# Results for crystals that contain sulfur: formation energy and mean nearest-neighbour distance

Each row of the table is one of 8 crystals that contain sulfur. The columns give the formation energy and mean nearest-neighbour distance. All entries were obtained with LDA in CP2K.

```
crystal            formation energy (eV/atom)  mean nearest-neighbour distance (Å)
ZnHg3Te2SeS (Cm)                        -0.26                                 2.54
Zn3Te2S (I4/mmm)                        -0.27                                 2.55
Ge3SeS2 (I4/mmm)                        -0.29                                 2.63
CdHgS2 (P3m1)                           -0.47                                 2.52
In2CuAgS4 (P-4m2)                       -0.57                                 2.39
CsKMgS2 (P-4m2)                         -0.91                                 2.85
Mg4Te2SeS (Amm2)                        -1.02                                 2.57
VMo3S8 (Imm2)                           -1.12                                 2.36
```

The mean nearest-neighbour distance and the formation energy show no clear relation in this table. The formation energy ranges from -1.12 eV/atom for VMo3S8 to -0.26 eV/atom for ZnHg3Te2SeS.